For 6 crystals that contain niobium, the Fermi velocity and density of states near the Fermi level were calculated with LDA using Elk, and the results are collected in the table below. Prior to these calculations, all structures had been relaxed using r2SCAN. The column for mean atomic mass follows from each formula alone and is independent of the calculations.

```
crystal	mean atomic mass (u)	mean Fermi velocity (×10⁵ m/s)	DOS within 0.2 eV of the Fermi level (states/eV per atom)
TaNbAs2 (R-3m)	105.92	4.83	0.88
NbPt (Pmma)	143.99	4.20	0.84
NbAlRhW (P4mm)	101.66	2.96	0.77
NbWSi2 (R-3m)	83.23	4.67	0.76
Nb3Ru (Fm-3m)	94.95	5.21	0.58
NbN (rock salt)	53.46	8.24	0.50
```

There is a general tendency for the density of states near the Fermi level to be higher where the mean atomic mass is higher, although the pattern is not strict. An exception is NbPt compared with TaNbAs2: although the mean atomic mass of NbPt is higher (143.99 u against 105.92 u), its density of states near the Fermi level is lower (0.84 states/eV per atom against 0.88 states/eV per atom). At 0.88 states/eV per atom, the density of states near the Fermi level of TaNbAs2 exceeds that of every other entry, and at 0.50 states/eV per atom, the density of states near the Fermi level of NbN is below all the rest.